Density of states near the Fermi level and volume per atom of crystals that contain hafnium

The following table contains calculated values: the density of states near the Fermi level and volume per atom of 9 crystals that contain hafnium, obtained with rev-vdW-DF2 in VASP.

| crystal | DOS within 0.2 eV of the Fermi level (states/eV per atom) | volume per atom (Å³) |
|---|---|---|
| HfZn2 (cubic Laves) | 1.165 | 16.1 |
| HfTaTe2S2 (P2/m) | 0.476 | 24.2 |
| HfGeSnC (R3m) | 0.382 | 20.9 |
| HfMoTeSe3 (P3m1) | 0.371 | 23.5 |
| HfTiNbN3 (I4mm) | 0.357 | 10.7 |
| Hf2TiTe2Se4 (P3m1) | 0.349 | 25.1 |
| HfTiSi2Ge2 (F222) | 0.349 | 16.1 |
| HfPdSe4 (P2/m) | 0.275 | 22.7 |
| Zr3HfSi4 (Pm) | 0.247 | 17.4 |

Hf2TiTe2Se4 shows the largest volume per atom in the table (25.1 Å³), while the smallest belongs to HfTiNbN3 (10.7 Å³). For this set, the volume per atom and the density of states near the Fermi level appear to be unrelated. Separating the 3 crystals that contain tellurium from the others gives mean volumes per atom of 24.3 Å³ and 17.3 Å³, respectively.